Calculated maximum atomic spin moment and density of states near the Fermi level of crystals of three elements

Calculated values of maximum atomic spin moment and density of states near the Fermi level for 9 crystals of three elements follow. Method: RPBE. Program: VASP.

| crystal | structure | max. spin moment of an atom (μB) | DOS within 0.2 eV of the Fermi level (states/eV per atom) |
|---|---|---|---|
| VWO4 | Cmmm | 1.770 | 0.40 |
| TaCrN2 | Pmm2 | 0.496 | 0.46 |
| MnFeB2 | Pmc2_1 | 1.932 | 0.51 |
| FeMoB2 | Pmc2_1 | 1.648 | 0.58 |
| AlCu2Mo | F-43m | 1.327 | 0.75 |
| CrFeB2 | Pmc2_1 | 1.657 | 0.76 |
| CdCu2O3 | P3m1 | 0.508 | 0.79 |
| Mn3AlC | Pm-3m | 1.437 | 0.84 |
| FeNi2Rh | P3m1 | 2.789 | 1.46 |

Range of the maximum atomic spin moment: from 0.496 μB for TaCrN2 to 2.789 μB for FeNi2Rh. In this set, the maximum atomic spin moment is no guide to the density of states near the Fermi level. The mean maximum atomic spin moment is 2.006 μB among the 4 crystals that contain iron and 1.108 μB among the others.